**Point defects in crystals that contain germanium: change in volume per atom and distance to the site's neighbours**

Each row gives one of 9 point defects in crystals that contain germanium, with the change in volume per atom and distance to the site's neighbours calculated with r2SCAN in VASP.

| crystal | crystal structure | defect | change in volume (%) | mean distance to neighbours (Å) |
|---|---|---|---|---|
| CsGeI3 | R3m | 16.7% S | -10.02 | 2.33 |
| Si4GeC5 | Imm2 | 12.5% B | -3.22 | 1.74 |
| Si3Ge | Cm | 12.5% As | -0.18 | 2.40 |
| Si5Ge2 | R-3m | 25% Ga | 0.26 | 2.43 |
| SiGe3O8 | Pmmm | Ga-doped, cell of 48 atoms | 0.62 | 1.92 |
| Si7Ge | R-3m | As-doped, cell of 32 atoms | 0.64 | 2.54 |
| Si5Ge4Sn3 | P3m1 | Sb-doped, cell of 36 atoms | 1.52 | 2.66 |
| Si3Ge2C | P3m1 | Sb-doped, cell of 24 atoms | 2.69 | 2.51 |
| Zr3GeO8 | I-42m | P-doped, cell of 24 atoms | 8.35 | 2.52 |

Of the crystals listed, P-doped Zr3GeO8 has the largest change in volume per atom, at 8.35 %, and CsGeI3 with 16.7% S the smallest, at -10.02 %. In most cases, a crystal with a larger distance to the site's neighbours also has a larger change in volume per atom. One exception is Si3Ge with 12.5% As. It has a larger distance to the site's neighbours than Ga-doped SiGe3O8, 2.40 Å against 1.92 Å, but a smaller change in volume per atom, -0.18 % against 0.62 %.